Survey of mean nearest-neighbour distance and surface energy in films with (11-20) faces

For 7 films with (11-20) faces, the mean nearest-neighbour distance and surface energy were calculated with PET-OMat-S in UPET. The results follow.

| crystal | crystal structure | film | mean nearest-neighbour distance (Å) | surface energy (J/m²) |
|---|---|---|---|---|
| MgZnO2(11-20) | P3m1 | 8.2 Å | 1.9462 | 1.13 |
| InBP2(11-20) | P3m1 | 3.6 Å | 2.0342 | 0.10 |
| ZnBeS2(11-20) | R3m | 9.0 Å | 2.1333 | 0.38 |
| Zn3Cd2S5(11-20) | R3m | 4.0 Å | 2.3335 | 0.26 |
| AlGa2P3(11-20) | P3m1 | 5.7 Å | 2.3559 | 0.84 |
| CdPbTeSe(11-20) | R3m | 4.4 Å | 2.7221 | 0.09 |
| ThCd2(11-20) | P6/mmm | 12.5 Å | 3.0822 | 0.86 |

No crystal in the table exceeds the mean nearest-neighbour distance of ThCd2(11-20), which is 3.0822 Å. None falls below that of MgZnO2(11-20), which is 1.9462 Å. Within this set, the mean nearest-neighbour distance does not follow the surface energy in any recognizable way.